# Lattice thermal conductivity at 300 K, density and mean nearest-neighbour distance of crystals that contain barium from calculation

For 14 crystals that contain barium I calculated the lattice thermal conductivity at 300 K, density and mean nearest-neighbour distance with PET-MAD-S 1.6, running the calculations in UPET. The results are in the table that follows. The mean atomic mass is not a result of the calculations. It follows from the formula.

<table>
<tr><th>crystal</th><th>lattice thermal conductivity at 300 K (W/(m K))</th><th>density (g/cm³)</th><th>mean atomic mass (u)</th><th>mean nearest-neighbour distance (Å)</th></tr>
<tr><td>BaTe (rock salt)</td><td>8.05</td><td>5.035</td><td>132.5</td><td>3.52</td></tr>
<tr><td>BaSe (rock salt)</td><td>9.26</td><td>4.916</td><td>108.2</td><td>3.32</td></tr>
<tr><td>BaCl2 (fluorite)</td><td>3.24</td><td>3.498</td><td>69.4</td><td>3.18</td></tr>
<tr><td>BaMg2Bi2 (P-3m1)</td><td>4.87</td><td>5.795</td><td>120.8</td><td>3.09</td></tr>
<tr><td>BaMg2Sb2 (P-3m1)</td><td>5.78</td><td>4.388</td><td>85.9</td><td>3.03</td></tr>
<tr><td>BaLiAs (P-6m2)</td><td>3.51</td><td>4.450</td><td>73.1</td><td>2.91</td></tr>
<tr><td>Ba3ZrSn2O9 (P-3m1)</td><td>8.41</td><td>6.822</td><td>59.0</td><td>2.24</td></tr>
<tr><td>Ba2SnO4 (I4/mmm)</td><td>6.32</td><td>6.598</td><td>65.3</td><td>2.23</td></tr>
<tr><td>Ba3TiSn2O9 (P-3m1)</td><td>7.04</td><td>6.822</td><td>56.1</td><td>2.19</td></tr>
<tr><td>Ba2ZrTiO6 (Fm-3m)</td><td>5.90</td><td>6.167</td><td>51.0</td><td>2.18</td></tr>
<tr><td>Ba2HfTiO6 (Fm-3m)</td><td>6.57</td><td>7.286</td><td>59.7</td><td>2.18</td></tr>
<tr><td>Ba2TiSnO6 (Fm-3m)</td><td>8.34</td><td>6.647</td><td>53.7</td><td>2.17</td></tr>
<tr><td>BaTiO3 (P2_1/m)</td><td>2.35</td><td>4.353</td><td>46.6</td><td>1.97</td></tr>
<tr><td>BaMoO4 (I4_1/a)</td><td>2.49</td><td>4.910</td><td>49.5</td><td>1.94</td></tr>
</table>

The highest lattice thermal conductivity at 300 K in the table belongs to BaSe, at 9.26 W/(m K), and the lowest to BaTiO3, at 2.35 W/(m K). On the whole, the lattice thermal conductivity at 300 K is higher where the density is higher, though not in every case. The tendency does not hold for Ba2HfTiO6 and BaSe. The density of Ba2HfTiO6 is 7.286 g/cm³ and that of BaSe is 4.916 g/cm³, but the lattice thermal conductivity at 300 K of Ba2HfTiO6, 6.57 W/(m K), is lower than the 9.26 W/(m K) of BaSe. The mean lattice thermal conductivity at 300 K is 7.53 W/(m K) for the 4 crystals that contain tin and 5.20 W/(m K) for all other crystals here. In density, BaSe and BaMoO4 are nearly twins (4.916 g/cm³ and 4.910 g/cm³). In lattice thermal conductivity at 300 K they are not, with 9.26 W/(m K) for BaSe and 2.49 W/(m K) for BaMoO4.

I should add that such calculations leave open whether each of these crystals can be made. Some of them exist only on paper.